The table lists the outward shift of the neighbours and maximum shift of a host atom of 10 point defects in crystals that contain oxygen. All values were calculated with PET-OMat-S+D3(BJ) in UPET.

| crystal | crystal structure | defect | mean outward shift of neighbours (Å) | max. shift of a host atom (Å) |
|---|---|---|---|---|
| LuScAlInO6 | R3 | In-on-Al antisite, cell of 40 atoms | 0.178 | 0.23 |
| Mg3ZnO4 | C2/m | Mg vacancy (site 1 of 2), cell of 31 atoms | 0.140 | 0.18 |
| ZrTi2Pb3O9 | P4mm | Ti vacancy (site 1 of 2), cell of 29 atoms | 0.127 | 0.32 |
| Ba2CoO4 | Pnma | Ba vacancy (9-fold site), cell of 27 atoms | 0.094 | 0.51 |
| Ba2ZrSnO6 | P4/mmm | Ba vacancy, cell of 29 atoms | 0.091 | 0.13 |
| ZrO2 | P4_2/nmc | Zr vacancy, cell of 23 atoms | 0.084 | 0.27 |
| MgZnO2 | P3m1 | Zn-on-Mg antisite, cell of 36 atoms | 0.019 | 0.03 |
| K2TaNbO6 | Fm-3m | K vacancy, cell of 39 atoms | 0.017 | 0.14 |
| Li2TaNbO6 | R3 | Nb-on-Ta antisite, cell of 40 atoms | 0.013 | 0.03 |
| LaYAl2O6 | R32 | Y-on-La antisite, cell of 40 atoms | -0.104 | 0.10 |

The data show a tendency for the maximum shift of a host atom and the outward shift of the neighbours to move together. A crystal with a larger maximum shift of a host atom mostly has a larger outward shift of the neighbours. One exception concerns the Ba vacancy in Ba2CoO4 and the In-on-Al antisite in LuScAlInO6. Of the two, the Ba vacancy in Ba2CoO4 has the larger maximum shift of a host atom, at 0.51 Å compared with 0.23 Å. Its outward shift of the neighbours of 0.094 Å is nevertheless smaller than the 0.178 Å found for the In-on-Al antisite in LuScAlInO6.